The change in volume per atom and distance to the site's neighbours of 8 point defects in crystals that contain sulfur were calculated with LDA in VASP and are gathered in the table that follows.

| crystal | crystal structure | defect | change in volume (%) | mean distance to neighbours (Å) |
|---|---|---|---|---|
| WSeS | P-3m1 | 25% P | -2.8 | 2.417 |
| Cd8Se7S | Pm | 14.3% As | -0.4 | 2.588 |
| KMo3S3 | P6_3/m | 8.33% W | 0.3 | 2.597 |
| WMoS4 | P-6m2 | Sb-doped, cell of 24 atoms | 3.4 | 2.515 |
| Cd4Se3S | Cm | 16.7% As | -0.4 | 2.553 |
| Cd4Te2SeS | Pmm2 | 12.5% Ag | -1.8 | 2.622 |
| MgSnSeS | R3m | Ag-doped, cell of 28 atoms | -1.0 | 2.748 |
| HfPtSn2S8 | P3m1 | Br-doped, cell of 36 atoms | 1.2 | 2.824 |

- No crystal here exceeds Sb-doped WMoS4 in change in volume per atom, and none falls below WSeS with 25% P, whose value of -2.8 % compares with 3.4 % for Sb-doped WMoS4.
- Within this table there is no discernible connection between the change in volume per atom and the distance to the site's neighbours.
- A mean change in volume per atom of -1.3 % is found for the 5 crystals that contain selenium, compared with 1.6 % for all other entries.